The table below lists the mean nearest-neighbour distance and band gap of 8 films that contain sulfur. All values were calculated with LDA in CP2K.

```
crystal          crystal structure                    film  mean nearest-neighbour distance (Å)  band gap (eV)
GaInSeS(100)                Pmn2_1                   5.8 Å                                 2.36           0.60
Ge2TeS(010)                     Cm                  10.0 Å                                 2.49           0.64
PbS(001)                 rock salt                  17.5 Å                                 2.73           0.77
Cu6Ag2SO3(0001)                  –  12 Å, S at the surface                                 1.91           0.97
Ge3S2O4(101)                     –   7 Å, S at the surface                                 1.93           1.11
Zr3Si3S4O8(001)                  –   8 Å, S at the surface                                 1.83           1.25
Al2S3(0001)                   R-3c                   5.4 Å                                 2.22           1.93
K3S2Cl3O7(010)                   –   8 Å, S at the surface                                 1.79           3.34
```

The mean nearest-neighbour distance and the band gap tend to move in opposite directions, so a larger mean nearest-neighbour distance usually comes with a smaller band gap. PbS(001) and GaInSeS(100) go against this tendency. PbS(001) has the larger mean nearest-neighbour distance of the two (2.73 Å against 2.36 Å), but its band gap (0.77 eV) is larger than that of GaInSeS(100) (0.60 eV). The largest mean nearest-neighbour distance is found for PbS(001) and the smallest for K3S2Cl3O7(010), with values of 2.73 Å and 1.79 Å.